The numbers below are calculated, not measured: minimum direct gap and mean nearest-neighbour distance for 8 films that contain phosphorus, obtained with PBEsol in VASP 6.6.1.

```
crystal             crystal structure    film  minimum direct gap (eV)  mean nearest-neighbour distance (Å)
Ag3PS4(100)                    Pmn2_1   3.8 Å                      1.9                                 2.16
AlP(11-20)                   wurtzite  11.6 Å                      1.7                                 2.34
Ga3AsP2(100)                   Cmc2_1  17.5 Å                      1.4                                 2.35
YZnPO(11-20)                     R-3m   5.8 Å                      1.2                                 2.26
In3As2P(010)                     Imm2  12.8 Å                      0.7                                 2.57
Al2GaIn3As3P3(010)                 Cm   6.1 Å                      0.7                                 2.42
AlIn4AsP4(11-20)                  R3m   6.2 Å                      0.7                                 2.48
Ba2PCl(11-20)                    R-3m   6.9 Å                      0.6                                 3.07
```

If you sort by minimum direct gap, Ag3PS4(100) comes out on top with 1.9 eV and Ba2PCl(11-20) at the bottom with 0.6 eV. Looking down the columns, crystals with a larger minimum direct gap usually show a smaller mean nearest-neighbour distance. Compare AlP(11-20) with YZnPO(11-20). Although AlP(11-20) has the larger minimum direct gap, 1.7 eV against 1.2 eV, its mean nearest-neighbour distance of 2.34 Å is larger than that of YZnPO(11-20), 2.26 Å. Splitting the table helps here: 3 crystals contain indium, with a mean minimum direct gap of 0.7 eV, while the others average 1.4 eV.